Below are maximum atomic spin moment and work function of 8 films that contain nickel. None of the values is measured. They were computed in SIESTA with WC. The geometries are PBE-relaxed.

```
crystal	crystal structure	film	max. spin moment of an atom (μB)	work function (eV)
MnNiTe2(10-10)	P-3m1	14.1 Å	4.10	4.69
Cr2NiTe4(001)	C2/m	17.9 Å	3.67	4.57
MnFe2CoNi2(001)	P2/m	12.2 Å	3.25	4.72
Fe2NiPt(110)	Pmmm	4.3 Å	2.96	4.84
Fe3Ni2(001)	C2/m	16.5 Å	2.83	4.37
FeNiB2(010)	Amm2	8.7 Å	2.13	4.56
VNiSi(110)	half-Heusler	3.9 Å	1.08	4.27
Ni3Pd(111)	Cu3Au type	8.4 Å	0.75	5.05
```

The maximum atomic spin moment and the work function show no clear relation in this table. For work function, Ni3Pd(111) leads with 5.05 eV. VNiSi(110) comes last with 4.27 eV.